## Results for crystals that contain lutetium: elastic constant C11, shear modulus, elastic constant C33 and elastic constant C12

We calculated the elastic constant C11, shear modulus, elastic constant C33 and elastic constant C12 of 12 crystals that contain lutetium with PET-OMat-S, using UPET 0.3.1, and the results are given below.

```
crystal             C11 (GPa)  shear modulus (GPa)  C33 (GPa)  C12 (GPa)
Lu3AsSe3 (R3m)           97.1                   27         64      26.25
LuMgGa3In3 (P-4m2)       79.3                   13         75      44.86
Lu2NiSi3 (P-6m2)        170.7                   45        113     101.99
Lu3Mn3Ga2Si (P-6)       124.6                   46        117      44.86
Lu2Pd2Si (P4/mbm)       126.9                   32        126      88.02
LuMnIn2Ni4 (R-3m)       192.7                   28        154      92.80
LuMnCoSi2 (I-4m2)       210.5                   66        166      95.03
LuPd2 (I4/mmm)          118.4                   25        168     107.21
LaLuH6 (R-3m)           169.8                   32        205      49.03
LuCoNiO4 (R3m)          194.3                   50        213     115.97
LuCo3Ag2 (P6/mmm)       204.2                   54        230      93.57
LuScAl2O6 (P-3m1)       290.4                   96        282     128.16
```

LuScAl2O6 had the highest elastic constant C11, 290.4 GPa, and LuMgGa3In3 the lowest, 79.3 GPa. Crystals with a higher elastic constant C11 mostly had a higher shear modulus as well. One exception was LuMnIn2Ni4: its elastic constant C11 was higher than that of Lu3Mn3Ga2Si (192.7 GPa against 124.6 GPa), yet its shear modulus was lower (28 GPa against 46 GPa).

These calculations did not show whether all of these crystals can be made, and some exist only on paper.